Calculated volume per atom and maximum zone-centre phonon frequency without LO shift for crystals of four elements

I calculated the volume per atom and maximum zone-centre phonon frequency without LO shift of 14 crystals of four elements with PET-MAD-S 1.6+D3(BJ), using UPET 0.3.1, and the values are collected in the table below.

```
crystal      structure  volume per atom (Å³)  max. phonon at Γ, no LO shift (cm⁻¹)
In4Te2SeS         P3m1                 31.42                                244.64
Bi3SbTe3Se3        R3m                 31.14                                182.91
AlGaInSb3         P3m1                 30.58                                318.69
ZnPb3SeS3           Pm                 30.31                                292.45
AlGa3TlSb5         R3m                 30.15                                320.26
InBiTeSe2          R3m                 28.86                                178.55
MgZn2CdSe4          Pm                 24.56                                303.85
Al2Ga2InAs5         Cm                 23.51                                365.58
SrLi4Se2F2      P4/mmm                 21.29                                462.83
CsRbTiF6          P3m1                 16.87                                577.87
AlGa3P2N2           Cm                 15.10                                672.65
Sr2TaInN4         C2/m                 13.87                                656.95
Y2Sc3Al2N7        Imm2                 11.39                                742.98
YScAlN3           P3m1                 11.23                                714.41
```

As far as I can see, maximum zone-centre phonon frequency without LO shift tends to drop as volume per atom rises in this set. AlGaInSb3 and InBiTeSe2 don't fit the trend. Although AlGaInSb3 has the larger volume per atom (30.58 Å³ versus 28.86 Å³), its maximum zone-centre phonon frequency without LO shift is higher: 318.69 cm⁻¹ against 178.55 cm⁻¹. Among the 4 crystals that contain nitrogen, the mean maximum zone-centre phonon frequency without LO shift is 696.75 cm⁻¹, compared with 324.76 cm⁻¹ for the remaining ones. Y2Sc3Al2N7 comes out on top in maximum zone-centre phonon frequency without LO shift at 742.98 cm⁻¹, while InBiTeSe2 sits at the bottom with 178.55 cm⁻¹.